Surface energy and ionisation energy across films that contain silver

The table below covers 10 films that contain silver and gives the surface energy and ionisation energy of each. PBEsol calculations in VASP supply every value.

```
crystal,crystal structure,film,surface energy (J/m²),ionisation energy (eV)
KAgO2(010),P2_1/c,3.7 Å,0.117,3.89
InAgTeS(11-20),R3m,4.0 Å,0.166,5.86
GaAgAsBr(010),Cc,4.2 Å,0.181,5.69
TlAgSe2(11-20),R3m,8.7 Å,0.241,5.23
AgInTe2(11-20),R-3m,4.2 Å,0.259,5.37
KAgTe(100),P4/nmm,14.2 Å,0.292,3.55
AgBi2S3Br(010),P2_1/m,8.0 Å,0.369,5.17
Ag2Se(100),P2_12_12_1,6.7 Å,0.374,5.17
AlAgSeS(010),Cc,8.2 Å,0.438,5.77
AlAgO2(11-20),R-3m,8.6 Å,1.355,5.20
```

The surface energy ranges from 0.117 J/m² for KAgO2(010) to 1.355 J/m² for AlAgO2(11-20). Across these crystals, the surface energy and the ionisation energy do not relate in any obvious pattern.